The table lists the elastic constant C33 and mean nearest-neighbour distance of 9 crystals of four elements. The values were calculated with MACE-MPA-0 in MACE. The calculations say nothing about whether every crystal here can be made. Some have so far been described only on paper.

```
crystal              C33 (GPa)  mean nearest-neighbour distance (Å)
MnFe4CoNi2 (P4/mmm)        172                               2.4621
RbMg4As2P (P4/mmm)          33                               2.7803
LaBi2ClO4 (P4/mmm)          67                               2.4543
LaAl2FeO6 (P4/mmm)         281                               2.0172
Cs2Zn3SN2 (P6/mmm)          34                               2.4552
ZrHfCrN3 (P3m1)            354                               2.1698
AlBiSbAs (R3m)              34                               2.8737
ZrSi5SnC5 (P3m1)           315                               1.9823
B2AsPO8 (I-4)              121                               1.5025
```

Most crystals with a larger mean nearest-neighbour distance show a lower elastic constant C33. The tendency does not hold for ZrHfCrN3 and B2AsPO8. The mean nearest-neighbour distance of ZrHfCrN3 is larger: 2.1698 Å against 1.5025 Å. But its elastic constant C33 is higher: 354 GPa against 121 GPa. Among these crystals, the elastic constant C33 is highest for ZrHfCrN3 and lowest for RbMg4As2P. The values are 354 GPa and 33 GPa. A similar mean nearest-neighbour distance does not mean a similar elastic constant C33. MnFe4CoNi2 and Cs2Zn3SN2 have a mean nearest-neighbour distance of 2.4621 Å and 2.4552 Å, but an elastic constant C33 of 172 GPa and 34 GPa. The 3 crystals that contain arsenic have a mean elastic constant C33 of 63 GPa. The others have a mean of 204 GPa.